This table holds surface energy and mean nearest-neighbour distance of 8 films that contain sulfur. Each value is a PET-OMat-S result from UPET.

```
crystal           crystal structure    film  surface energy (J/m²)  mean nearest-neighbour distance (Å)
LaS(001)                  rock salt  14.5 Å                   0.52                               2.8931
PbSnS2(110)                  P4/mmm   5.8 Å                   0.04                               2.6318
Cd5TeSeS3(11-20)                R3m   6.4 Å                   0.28                               2.5718
Cd3SeS2(100)                   Imm2   4.2 Å                   0.26                               2.5080
Mg2SeS(11-20)                  P3m1   8.3 Å                   0.44                               2.4437
MgZn2HgS4(11-20)               P3m1   5.9 Å                   0.35                               2.3557
CuInS2(11-20)                  P3m1   5.9 Å                   0.32                               2.3249
Zn3SeS2(11-20)                 P3m1   3.9 Å                   0.27                               2.2957
```

Here the mean nearest-neighbour distance varies without a clear connection to the surface energy.